### Computed minimum direct gap, density and mean nearest-neighbour distance across crystals of two elements

This brief covers 16 crystals of two elements. Their minimum direct gap, density and mean nearest-neighbour distance were calculated with rev-vdW-DF2, run in VASP.

```
crystal    structure  minimum direct gap (eV)  density (g/cm³)  mean nearest-neighbour distance (Å)
MgI2       CdI2 type                      3.6              4.5                                2.929
BiCl            C2/m                      0.5              6.5                                2.849
Tl2O            R-3m                      0.5             10.1                                2.553
InS              R3m                      0.6              4.6                                2.543
AlAs     zinc blende                      1.8              3.6                                2.473
MoSe3           Pnma                      0.2              5.4                                2.359
ZnS      zinc blende                      2.0              4.1                                2.343
PdO2       CdI2 type                      1.3              6.7                                2.025
GeO2       CdI2 type                      2.7              5.2                                1.947
GeF2      P2_12_12_1                      4.4              3.9                                1.908
Si2O3           Cmcm                      0.7              3.2                                1.793
RuO4           P-43n                      2.3              3.6                                1.700
FeO4            C2/c                      0.8              3.0                                1.605
GeH4      P2_12_12_1                      5.6              1.9                                1.535
GeH4            C2/c                      1.6              1.9                                1.308
H2O         I4_1/amd                      5.6              1.6                                0.995
```

Of all the entries, Tl2O has the highest density, at 10.1 g/cm³. The lowest density, 1.6 g/cm³, is found for H2O. As a tendency, a larger mean nearest-neighbour distance goes with a higher density. For MgI2 and PdO2 the order is different: MgI2 has the larger mean nearest-neighbour distance (2.929 Å versus 2.025 Å), while its density (4.5 g/cm³) is lower than that of PdO2 (6.7 g/cm³). Tl2O (2.553 Å) and InS (2.543 Å) differ little in mean nearest-neighbour distance. Their density, however, is 10.1 g/cm³ and 4.6 g/cm³ respectively.